Computed effective electron mass, maximum zone-centre phonon frequency without LO shift and minimum direct gap across crystals that contain sodium

The table lists effective electron mass, maximum zone-centre phonon frequency without LO shift and minimum direct gap for 18 crystals that contain sodium, calculated with PBEsol in VASP 6.6.1.

| crystal | structure | electron mass (mₑ) | max. phonon at Γ, no LO shift (cm⁻¹) | minimum direct gap (eV) |
|---|---|---|---|---|
| KNaI2O8 | R-3m | 0.59 | 843.08 | 2.200 |
| NaLuS2 | R-3m | 0.49 | 283.35 | 3.067 |
| NaNF6 | Fm-3m | 1.39 | 699.84 | 1.773 |
| Na2Li2SeO | R3m | 0.31 | 442.19 | 1.620 |
| Na4HgP2 | R-3m | 0.22 | 338.97 | 1.077 |
| NaTlO2 | R-3m | 0.23 | 421.31 | 0.735 |
| NaSr2ClO6 | Fm-3m | 0.55 | 694.60 | 1.120 |
| BaNa2SiTe4 | I-42m | 0.36 | 344.42 | 0.956 |
| NaInCd2Se4 | I-42m | 0.11 | 208.16 | 0.897 |
| Na3BS3 | C2/c | 1.44 | 797.05 | 2.609 |
| K2NaRhF6 | Fm-3m | 1.82 | 564.41 | 1.954 |
| NaTa2AgO6 | R3 | 0.45 | 924.76 | 1.955 |
| K2Na3I5 | I4/mmm | 0.29 | 166.94 | 3.530 |
| NaSrIn3P4 | P-43m | 0.05 | 362.04 | 0.339 |
| NaLiS | P4/nmm | 0.31 | 444.91 | 3.099 |
| NaSr2AsI2 | P-6m2 | 0.20 | 185.26 | 0.844 |
| CsNaTa2O6 | Amm2 | 0.46 | 839.72 | 2.520 |
| Na2CaSe2 | Ibam | 0.27 | 270.94 | 2.064 |

As a rule, where the effective electron mass is larger, the maximum zone-centre phonon frequency without LO shift is higher too. Exceptions exist, among them K2NaRhF6 and NaTa2AgO6. The effective electron mass of K2NaRhF6 is larger (1.82 mₑ versus 0.45 mₑ), while its maximum zone-centre phonon frequency without LO shift is lower (564.41 cm⁻¹ versus 924.76 cm⁻¹). A further exception involves K2Na3I5 and NaSrIn3P4. Of the two, K2Na3I5 has the larger effective electron mass (0.29 mₑ versus 0.05 mₑ) and yet the lower maximum zone-centre phonon frequency without LO shift (166.94 cm⁻¹ versus 362.04 cm⁻¹). The 3 crystals that contain potassium have a mean effective electron mass of 0.90 mₑ, the rest 0.46 mₑ. At the top in effective electron mass stands K2NaRhF6 with 1.82 mₑ, at the bottom NaSrIn3P4 with 0.05 mₑ.